# Crystals of space group Pmmn compared by maximum atomic spin moment, density and mean nearest-neighbour distance

Calculations with PBE in VASP supplied the maximum atomic spin moment, density and mean nearest-neighbour distance for the 10 crystals of space group Pmmn listed here. The column for mean atomic mass stands apart from the others, since it is obtained from the formula alone.

| crystal | mean atomic mass (u) | max. spin moment of an atom (μB) | density (g/cm³) | mean nearest-neighbour distance (Å) |
|---|---|---|---|---|
| FePd3 | 93.8 | 3.255 | 10.6 | 2.73 |
| VPd4Si | 84.1 | 1.349 | 9.5 | 2.52 |
| CoAg | 83.4 | 1.795 | 9.5 | 2.65 |
| Ni3Pd | 70.6 | 0.715 | 9.7 | 2.51 |
| SrCo2AsP | 62.3 | 0.572 | 5.9 | 2.42 |
| MnFeCoNi | 57.1 | 2.821 | 8.2 | 2.44 |
| CrNi3 | 57.0 | 0.893 | 8.6 | 2.47 |
| CoSi | 43.5 | 0.446 | 6.4 | 2.35 |
| MgCu2O3 | 33.2 | 0.082 | 5.3 | 1.95 |
| LiMnO2 | 23.5 | 3.444 | 4.1 | 1.95 |

There is a general tendency for the mean nearest-neighbour distance to be larger where the density is higher. The trend fails for Ni3Pd against CoAg: Ni3Pd leads in density (9.7 g/cm³ against 9.5 g/cm³), but its mean nearest-neighbour distance is smaller (2.51 Å against 2.65 Å).